Calculated values of volume per atom and formation energy are tabulated for 12 crystals of three elements. The method is revPBE and the unnamed program. The mean atomic mass is not a calculated result. It follows from the formula.

| crystal | structure | volume per atom (Å³) | formation energy (eV/atom) | mean atomic mass (u) |
|---|---|---|---|---|
| SrHfO3 | I4/mcm | 14.27 | -3.16 | 63 |
| SrZrO3 | I4/mcm | 14.44 | -3.12 | 45 |
| LaTiO3 | cubic perovskite | 12.59 | -2.99 | 47 |
| AlRuO3 | cubic perovskite | 10.39 | -0.91 | 35 |
| Lu2Ru3Si5 | Ibam | 16.24 | -0.78 | 79 |
| Lu2Co3Si5 | Ibam | 14.65 | -0.70 | 67 |
| HfNb2Si6 | C222 | 15.36 | -0.52 | 59 |
| Nb2VSi6 | C222 | 14.30 | -0.49 | 45 |
| Nb2CrSi6 | C222 | 14.04 | -0.41 | 45 |
| NbRuMo | P3m1 | 16.06 | 0.04 | 97 |
| CrMoC2 | P4/mmm | 9.85 | 0.10 | 43 |
| ZnGeN2 | P3m1 | 12.20 | 0.15 | 42 |

- The largest volume per atom belongs to Lu2Ru3Si5 (16.24 Å³) and the smallest to CrMoC2 (9.85 Å³).
- There is a general tendency for the mean atomic mass to increase with the volume per atom.
- SrZrO3 and SrHfO3 go against this: SrZrO3 has the larger volume per atom (14.44 Å³ against 14.27 Å³), yet its mean atomic mass is lower (45 u against 63 u).
- The mean volume per atom is 14.92 Å³ over the 5 crystals that contain silicon and 12.83 Å³ over the remainder.

Bear in mind that revPBE usually overestimates volumes slightly, and the densities are correspondingly a little low.